Each row below is one of 10 crystals of space group Pmm2, with its minimum optical phonon frequency, bulk modulus, Young's modulus and mean nearest-neighbour distance as calculated by UPET using PET-OMat-S.

```
crystal,min. optical phonon at Γ (cm⁻¹),bulk modulus (GPa),Young's modulus (GPa),mean nearest-neighbour distance (Å)
Mn2CoNi4Pt,119,163,226.03,2.5242
Ru5Mo3,89,266,296.36,2.6899
Ta3V3Sb2,86,161,182.89,2.6334
Fe3Co5,143,278,358.34,2.4053
Mn2CoNi,139,137,235.47,2.4397
YHfNbAl,69,82,38.04,3.0121
Zn3Ag3Ge2,48,74,33.12,2.7965
Al8SbAs7,55,64,94.86,2.4928
Mn2Ni4PdPt,109,159,207.78,2.5490
TiGa3In2Sb6,30,41,40.63,2.7331
```

The highest Young's modulus in this set belongs to Fe3Co5 (358.34 GPa). The lowest belongs to Zn3Ag3Ge2 (33.12 GPa). Looking at Young's modulus and minimum optical phonon frequency side by side, most crystals with a higher Young's modulus also show a higher minimum optical phonon frequency. The trend does not hold for Ru5Mo3 and Mn2CoNi4Pt. Ru5Mo3 has a higher Young's modulus than Mn2CoNi4Pt (296.36 GPa and 226.03 GPa). Its minimum optical phonon frequency of 89 cm⁻¹ is still lower than the 119 cm⁻¹ of Mn2CoNi4Pt. The 3 crystals that contain cobalt have a mean Young's modulus of 273.28 GPa. The others average 127.67 GPa. Calculations of this kind do not show whether all of these crystals can actually be made, and some of them exist only on paper.